**Tabulated minimum direct gaps for crystals of space group R3**

Here we turn to 6 crystals of space group R3. Their minimum direct gaps, as listed in the table, come from calculations with PBEsol+D3 performed in GPAW 26.7.0. The crystal structures had been relaxed beforehand with PBE. The column for mean atomic mass stands apart from the others, being derived from the formula rather than calculated.

```
crystal    minimum direct gap (eV)  mean atomic mass (u)
Ag5AuCl6                       0.9                    79
LuAl2BiO6                      3.0                    53
AlGaO3                         3.6                    29
AlInO3                         2.4                    38
Cu5AuCl6                       0.2                    61
Li5AuCl6                       2.6                    37
```

- A larger minimum direct gap generally goes along with a lower mean atomic mass in this table.
- Counter to this trend, the minimum direct gap of Ag5AuCl6 (0.9 eV) is larger than that of Cu5AuCl6 (0.2 eV), and yet the mean atomic mass of Ag5AuCl6 (79 u) is higher than that of Cu5AuCl6 (61 u).
- The 3 crystals that contain chlorine have a mean minimum direct gap of 1.2 eV, compared with 3.0 eV for the rest.